Mean nearest-neighbour distance and density across crystals that contain zirconium

The table lists the mean nearest-neighbour distance and density of 12 crystals that contain zirconium, all calculated with r2SCAN in VASP 6.6.1.

```
crystal    structure  mean nearest-neighbour distance (Å)  density (g/cm³)
Cs2ZrCl6       Fm-3m                                2.751             3.28
ZrAl4C4        P-3m1                                2.040             3.87
ZrTi3Si8        Amm2                                2.503             4.28
ZrP        rock salt                                2.645             5.48
KZr2BiO6       I-42m                                2.199             6.35
ZrHfTi2O8       Amm2                                1.979             6.51
Zr3TiN4       P4/mmm                                2.204             6.79
Zr4N3            R3m                                2.273             6.96
Zr5Sn4      P6_3/mcm                                2.923             7.69
Zr3HfGa2        Fmm2                                2.810             8.14
ZrTaSe2        P-6m2                                2.620             8.18
Zr3Ta4C7         R3m                                2.265            10.78
```

Zr5Sn4 has the largest mean nearest-neighbour distance in the table, 2.923 Å, and ZrHfTi2O8 the smallest, 1.979 Å. The mean nearest-neighbour distance and the density show no clear relation in this table. For Zr4N3 the mean nearest-neighbour distance is 2.273 Å and for Zr3Ta4C7 it is 2.265 Å, almost the same, but the density reaches 6.96 g/cm³ and 10.78 g/cm³ respectively.